**Films that contain phosphorus compared by electron affinity and minimum direct gap**

This table gives calculated electron affinity and minimum direct gap of 9 films that contain phosphorus. The calculations were done with PBEsol+D3(BJ) in SIESTA 5.4.2. The crystal structures had been relaxed with PBEsol before these calculations.

| crystal | crystal structure | film | electron affinity (eV) | minimum direct gap (eV) |
|---|---|---|---|---|
| Ga2AsP(11-20) | R3m | 5.9 Å | 4.9 | 0.48 |
| Ga3As2P(100) | Pmn2_1 | 5.9 Å | 4.8 | 0.78 |
| Ga2InSb2P(100) | I-4m2 | 4.3 Å | 4.0 | 0.42 |
| GaInP2(100) | Pmn2_1 | 8.0 Å | 4.0 | 1.37 |
| In5As2P3(11-20) | R3m | 8.4 Å | 3.8 | 1.23 |
| Ga4InSb4P(010) | Cm | 8.6 Å | 3.8 | 0.75 |
| AlP(11-20) | wurtzite | 17.4 Å | 3.8 | 1.72 |
| GaIn2P3(100) | I-4m2 | 4.0 Å | 3.6 | 1.58 |
| In5Sb3AsP(11-20) | R3m | 4.5 Å | 3.5 | 1.61 |

At 4.9 eV, the electron affinity of Ga2AsP(11-20) is the largest in the table. At 3.5 eV, that of In5Sb3AsP(11-20) is the smallest. In general, the electron affinity decreases as the minimum direct gap increases, though not in every case. The trend does not always hold. GaInP2(100) has a larger minimum direct gap than Ga4InSb4P(010) (1.37 eV against 0.75 eV), yet its electron affinity is larger: 4.0 eV compared with 3.8 eV. Splitting the table by whether the crystals contain indium gives a mean electron affinity of 3.8 eV for those 6 and 4.5 eV for the others.